### Band gap, effective electron mass and mean nearest-neighbour distance for a set of crystals of space group Cm

For 21 crystals of space group Cm, the band gap, effective electron mass and mean nearest-neighbour distance were calculated with PBEsol using the unnamed code, and the results are collected in the following table.

```
crystal       band gap (eV)  electron mass (mₑ)  mean nearest-neighbour distance (Å)
Mg2Cd3Te3Se2            1.1                0.11                                2.668
MgCd3HgSe5              0.4                0.05                                2.609
CaMg3Se4                2.4                0.21                                2.590
Mg2Cd2TeS3              1.0                0.17                                2.510
ZnHgPb2S4               0.6                0.22                                2.505
MgCd2Hg3S6              0.3                0.05                                2.499
Mg2Cd2SeS3              1.8                0.17                                2.481
Al5InSbAs4P             1.0                0.15                                2.450
Al3In2As2P3             1.0                0.33                                2.420
La5YO9                  3.8                1.31                                2.351
ZnBe2CdTeSe3            1.6                0.16                                2.328
MgAu2SiSe3S             0.4                0.12                                2.318
LuYO3                   3.8                1.06                                2.189
Sc2In4O9                1.8                0.26                                2.121
MgZn4S2O3               0.8                0.17                                2.047
GaInN2                  0.5                0.07                                1.999
MgZn3CdO5               0.7                0.15                                1.987
YAl2InO6                2.6                0.32                                1.943
Zn3Al2SnO8              1.7                0.27                                1.924
NbGa2SbO8               2.5                0.44                                1.898
NbAl2SbO8               2.9                0.60                                1.859
```

A mean band gap of 3.4 eV is found for the 3 crystals that contain yttrium, compared with 1.2 eV for the others. A tendency can be seen for the band gap to be larger in crystals whose effective electron mass is larger. For ZnHgPb2S4 and Mg2Cd3Te3Se2 the tendency does not hold. With 0.22 mₑ, the effective electron mass of ZnHgPb2S4 is larger than the 0.11 mₑ of Mg2Cd3Te3Se2, yet its band gap, 0.6 eV, is smaller than 1.1 eV.

Band gaps calculated with PBEsol are usually smaller than measured ones.